Calculated formation energy and volume per atom of crystals that contain carbon

The values in the table are not measured but calculated: formation energy and volume per atom for 7 crystals that contain carbon, obtained with r2SCAN+rVV10 in the unnamed code. The mean atomic mass is taken from the formula, not computed in the calculations.

| crystal | structure | mean atomic mass (u) | formation energy (eV/atom) | volume per atom (Å³) |
|---|---|---|---|---|
| ZnH6C2 | P2_1/c | 10.61 | -0.0734 | 9.2 |
| LiAuB2C2 | P-3m1 | 41.59 | -0.0042 | 10.4 |
| Mg3BeC8 | Immm | 14.83 | 0.4535 | 11.8 |
| H2SeC6S2Br2 | P-1 | 29.00 | 0.1608 | 16.1 |
| Si5C | I-4m2 | 25.41 | 0.2253 | 16.4 |
| Zr3Si4Ge4C3 | R3m | 50.90 | 0.1638 | 17.1 |
| K2PtC2 | P-3m1 | 59.46 | -0.1693 | 23.2 |

Crystals with a higher mean atomic mass mostly have a larger volume per atom as well. Check LiAuB2C2 and Si5C for yourself. LiAuB2C2 has the higher mean atomic mass (41.59 u, against 25.41 u for Si5C), yet its volume per atom (10.4 Å³) is smaller than that of Si5C (16.4 Å³). The volume per atom ranges from 9.2 Å³ for ZnH6C2 up to 23.2 Å³ for K2PtC2.

The calculations say nothing about whether each of these crystals can be made. Some of them exist only on paper so far.